Table of minimum optical phonon frequency, elastic constant C13, elastic constant C12 and elastic constant C33 for crystals of space group P6_3/mmc

Below are minimum optical phonon frequency, elastic constant C13, elastic constant C12 and elastic constant C33 of 8 crystals of space group P6_3/mmc. We calculated them with MACE 0.3.16 at the MACE-MPA-0 level.

```
crystal   min. optical phonon at Γ (cm⁻¹)  C13 (GPa)  C12 (GPa)  C33 (GPa)
NbNi3                              112.24        151        171     356.11
AlInO3                              91.36        122        139     300.38
Cr2AlSi                             47.90         66        118     269.89
Ti2In                               50.38         49        106     232.40
HfTi2C2                            -44.18         65         97     246.42
YAlCo3Si                            30.99        102         86     241.68
SrVS3                             -118.85         23         43      91.51
BaZrS3                             -68.85         19         29     112.31
```

Of all entries, NbNi3 has the highest elastic constant C13, 151 GPa. BaZrS3 has the lowest one, 19 GPa. The elastic constant C33 tends to follow the elastic constant C13. Higher values of one mostly come with higher values of the other. YAlCo3Si and Cr2AlSi go against this tendency. YAlCo3Si has the higher elastic constant C13 (102 GPa against 66 GPa), but its elastic constant C33 is lower (241.68 GPa against 269.89 GPa). The table follows the usual convention of writing imaginary phonon frequencies as negative values. A structure with such a frequency is not stable in this form.